Computed band gap, electron affinity and ionisation energy of films with (101) faces

The band gap, electron affinity and ionisation energy shown here for 6 films with (101) faces were obtained by calculation, with PBE0@PBE as the method and GPAW as the program. The geometry of each crystal comes from an earlier relaxation with PBE.

<table>
<tr><th>crystal</th><th>crystal structure</th><th>film</th><th>band gap (eV)</th><th>electron affinity (eV)</th><th>ionisation energy (eV)</th></tr>
<tr><td>Bi2SeO2(101)</td><td>I4/mmm</td><td>11.2 Å</td><td>2.746</td><td>2.78</td><td>5.5</td></tr>
<tr><td>NaGaSe2(101)</td><td>I4/mcm</td><td>9.9 Å</td><td>3.500</td><td>2.88</td><td>6.4</td></tr>
<tr><td>PtS(101)</td><td>P4_2/mmc</td><td>12.2 Å</td><td>2.115</td><td>4.58</td><td>6.7</td></tr>
<tr><td>MgZnO2(101)</td><td>I4_1/amd</td><td>7.7 Å</td><td>3.810</td><td>3.43</td><td>7.2</td></tr>
<tr><td>HfSnO4(101)</td><td>I4_1/amd</td><td>9.7 Å</td><td>4.370</td><td>3.71</td><td>8.1</td></tr>
<tr><td>CaCdF4(101)</td><td>P4/mmm</td><td>9.5 Å</td><td>7.045</td><td>3.07</td><td>10.1</td></tr>
</table>

The ionisation energy spans from 5.5 eV for Bi2SeO2(101) up to 10.1 eV for CaCdF4(101). As a rule, though not a strict one, the crystals with a larger band gap are also those with a higher ionisation energy. Bi2SeO2(101) does not fit this tendency: its band gap is larger than that of PtS(101) (2.746 eV against 2.115 eV), yet its ionisation energy is lower (5.5 eV against 6.7 eV).